Crystals of two elements compared by maximum zone-centre phonon frequency without LO shift and mean nearest-neighbour distance

For 8 crystals of two elements we calculated the maximum zone-centre phonon frequency without LO shift and mean nearest-neighbour distance with PBE, running SIESTA, and the results are summarised below.

```
crystal,structure,"max. phonon at Γ, no LO shift (cm⁻¹)",mean nearest-neighbour distance (Å)
NbV,CsCl type,238,2.748
IrO2,rutile,729,1.975
Nb3Mo,Fm-3m,236,2.832
Ir3Si,Cu3Au type,215,2.712
LuHg,CsCl type,90,3.110
CoSn2,I4/mcm,225,2.744
SiGe3,P6_3mc,382,2.457
Rb2Bi3,Fmmm,120,3.412
```

In most cases a crystal with a larger mean nearest-neighbour distance has a lower maximum zone-centre phonon frequency without LO shift. The tendency does not hold for NbV against Ir3Si: the mean nearest-neighbour distance is larger for NbV (2.748 Å against 2.712 Å), whereas its maximum zone-centre phonon frequency without LO shift is higher (238 cm⁻¹ against 215 cm⁻¹).